On the maximum gap near the Fermi level, defect formation energy and outward shift of the neighbours of oxygen vacancies

Using the unnamed code with r2SCAN+D4, the maximum gap near the Fermi level, defect formation energy and outward shift of the neighbours were computed for 7 oxygen vacancies. The table below summarises the results.

```
crystal       crystal structure                                      defect  max. gap near the Fermi level (eV)  defect formation energy (eV)  mean outward shift of neighbours (Å)
K2O                antifluorite                 O vacancy, cell of 47 atoms                                 1.5                         1.448                                  0.21
MgZn3Cd2O6                   Cm   O vacancy (site 1 of 6), cell of 35 atoms                                 1.8                         2.644                                 −0.17
Ba2BiSbCl2O4               Amm2                 O vacancy, cell of 29 atoms                                 2.0                         4.144                                 −0.13
MgIn2O4                  spinel                 O vacancy, cell of 27 atoms                                 1.4                         4.921                                  0.00
Ba2SiO4                    Pnma   O vacancy (site 1 of 3), cell of 27 atoms                                 2.6                         6.249                                 −0.14
MgZnO2                     R-3m  O vacancy (next to 6 Mg), cell of 31 atoms                                 1.0                         7.461                                  0.02
Mg3Zn2O5                   R-3m  O vacancy (next to 6 Mg), cell of 39 atoms                                 1.2                         7.488                                  0.01
```

The largest maximum gap near the Fermi level in the table was that of the O vacancy in Ba2SiO4 (2.6 eV), and the smallest was that of the O vacancy in MgZnO2 (1.0 eV). On the whole, where the maximum gap near the Fermi level was larger, the outward shift of the neighbours was smaller. Compared with the O vacancy in Mg3Zn2O5, the O vacancy in K2O had a larger maximum gap near the Fermi level, 1.5 eV against 1.2 eV, and yet a larger outward shift of the neighbours, 0.21 Å against 0.01 Å, contrary to the tendency. The 4 crystals that contain magnesium had a mean maximum gap near the Fermi level of 1.4 eV, compared with 2.0 eV for the others. The defects considered here were neutral. Their energies were calculated for atoms exchanged with the pure elements.